# Table of computed change in volume per atom and distance to the site's neighbours for point defects in crystals that contain niobium

This table gives calculated values of the change in volume per atom and distance to the site's neighbours for 11 point defects in crystals that contain niobium. The calculations used PET-OMat-S and were carried out in UPET.

```
crystal    crystal structure                                           defect  change in volume (%)  mean distance to neighbours (Å)
LuNbSi2O8              I-4m2                       Ga-doped, cell of 36 atoms                 2.414                            1.815
TaNbO5                  Pmm2                       Ti-doped, cell of 28 atoms                -0.615                            1.970
NbSiC2                   R3m                                         14.3% Al                 1.168                            2.069
TaNb5N6                P-6m2                                           20% Ti                -1.779                            2.202
Nb3MoN4                P-6m2                                          6.25% C                 0.175                            2.207
Ta5NbN6                   Cm                       Zr-doped, cell of 24 atoms                 1.068                            2.235
Ta2NbC3                 Immm                        B-doped, cell of 30 atoms                 0.547                            2.263
NbN                NiAs type                       Ga-doped, cell of 48 atoms                 0.051                            2.290
TaNbC2                 P-6m2  25% P, +1.5% biaxial strain in the (0001) plane                 6.343                            2.546
NbAu2                 P6/mmm                        V-doped, cell of 27 atoms                -0.600                            2.979
Nb4AlC3             P6_3/mmc                                           25% Zn                 0.019                            3.032
```

The change in volume per atom ranges from -1.779 % for TaNb5N6 with 20% Ti to 6.343 % for TaNbC2 with 25% P. Within this table, the distance to the site's neighbours and the change in volume per atom show no clear relation to each other. Among the crystals in the table, 4 contain carbon. Their mean change in volume per atom is 2.019 %, compared with 0.102 % for the remainder.